Here the outward shift of the neighbours and defect formation energy of 8 silicon vacancies are shown. Each value was calculated in VASP 6.6.1, with PBEsol as the method.

```
crystal    crystal structure                                                      defect  mean outward shift of neighbours (Å)  defect formation energy (eV)
Mg2SiGeN4                I-4                                Si vacancy, cell of 39 atoms                                  0.35                        11.930
TiSi2C3                 P3m1                  Si vacancy (site 1 of 4), cell of 47 atoms                                  0.25                         5.529
SiO2                I4_1/amd                                Si vacancy, cell of 29 atoms                                  0.14                        14.180
Co3Si2                 P-6m2                  Si vacancy (8-fold site), cell of 29 atoms                                  0.02                         3.147
CoNiSi4                 R-3m                  Si vacancy (4-fold site), cell of 23 atoms                                  0.02                         2.290
TiIrSi2               Pmc2_1  Si vacancy (next to 4 Ir, 2 Si and 3 Ti), cell of 31 atoms                                 −0.07                         0.689
Si7Ge                  P-43m        Si vacancy (next to 1 Ge and 3 Si), cell of 31 atoms                                 −0.17                         3.461
Si3Sn                   Cmcm        Si vacancy (next to 2 Si and 2 Sn), cell of 31 atoms                                 −0.34                         2.047
```

When the crystals are compared in pairs, the one with the larger outward shift of the neighbours usually also has the higher defect formation energy. An exception to this tendency is formed by the Si vacancy in CoNiSi4 and the Si vacancy in Si7Ge. The outward shift of the neighbours of the Si vacancy in CoNiSi4 is larger (0.02 Å against −0.17 Å), yet its defect formation energy (2.290 eV) is lower than that of the Si vacancy in Si7Ge (3.461 eV). Of all crystals in the table, the Si vacancy in Mg2SiGeN4 has the largest outward shift of the neighbours, 0.35 Å, while the Si vacancy in Si3Sn has the smallest outward shift of the neighbours, −0.34 Å. Here the defects carry no charge. Atoms are taken from or given to the pure elements when the energies are calculated.